We run VASP with revTPSS on 12 crystals of three elements and report their calculated maximum atomic spin moments in the table. A relaxation with r2SCAN precedes these calculations and fixes the structures. We derive the mean atomic mass from the formula, not from the calculations.

```
crystal   structure  mean atomic mass (u)  max. spin moment of an atom (μB)
CuRu2Sn     Heusler                 96.10                             0.516
Ti2TaCo6       C222                 70.03                             0.915
HfVO4         P-4m2                 48.90                             1.042
Ti3VN4        Pm-3m                 31.32                             1.057
La2NiO4      I4/mmm                 57.22                             1.356
NiCO3          R-3c                 23.74                             1.603
NbVO4          Cmmm                 34.64                             1.719
Mn3AlC        Pm-3m                 40.76                             2.741
Fe6NiPt       P-6m2                 73.61                             2.747
Fe4Co5Ni     P4/mmm                 57.67                             2.797
FeCO3          R-3c                 23.17                             3.609
Mn2TeSe      P4/mmm                 79.11                             4.228
```

At 4.228 μB, the maximum atomic spin moment of Mn2TeSe exceeds that of every other crystal here, and at 0.516 μB, the maximum atomic spin moment of CuRu2Sn falls below all the rest. The mean atomic mass does not follow the maximum atomic spin moment in any clear way here. A maximum atomic spin moment of 2.741 μB for Mn3AlC and 2.747 μB for Fe6NiPt puts the two close together, but the mean atomic mass sets them apart: 40.76 u against 73.61 u.